# Data brief on crystals that contain aluminium: density and volume per atom

I ran PBE calculations in the unnamed plane-wave code on 9 crystals that contain aluminium, and the table below collects their density and volume per atom. The mean atomic mass needs no calculation. It is fixed by the formula.

| crystal | structure | density (g/cm³) | mean atomic mass (u) | volume per atom (Å³) |
|---|---|---|---|---|
| Al4Cu | F-43m | 2.80 | 34.3 | 20.4 |
| ScAl3 | R-3m | 2.91 | 31.5 | 18.0 |
| Ti2Al3Ru | Cmmm | 3.49 | 46.3 | 22.0 |
| AlN2 | Pnnm | 3.53 | 18.3 | 8.6 |
| AlGa5P6 | P31m | 3.72 | 46.8 | 20.9 |
| GaAl3As4 | P-43m | 3.97 | 56.3 | 23.6 |
| AlGa2N3 | Imm2 | 5.07 | 34.7 | 11.4 |
| Al2GaN3 | I4/mmm | 5.17 | 27.6 | 8.9 |
| AlNi | C2/m | 5.65 | 42.8 | 12.6 |

GaAl3As4 has the largest volume per atom here (23.6 Å³), while AlN2 has the smallest (8.6 Å³). I see a tendency for a higher mean atomic mass to go with a larger volume per atom. It is not without exceptions.

I note an exception in AlGa2N3 and ScAl3. The mean atomic mass is 34.7 u for AlGa2N3 and 31.5 u for ScAl3, and the volume per atom is 11.4 Å³ and 18.0 Å³, so the volume per atom of AlGa2N3 is smaller. With mean atomic masses of 34.3 u and 34.7 u, Al4Cu and AlGa2N3 are almost alike. Their volumes per atom, 20.4 Å³ and 11.4 Å³, are not.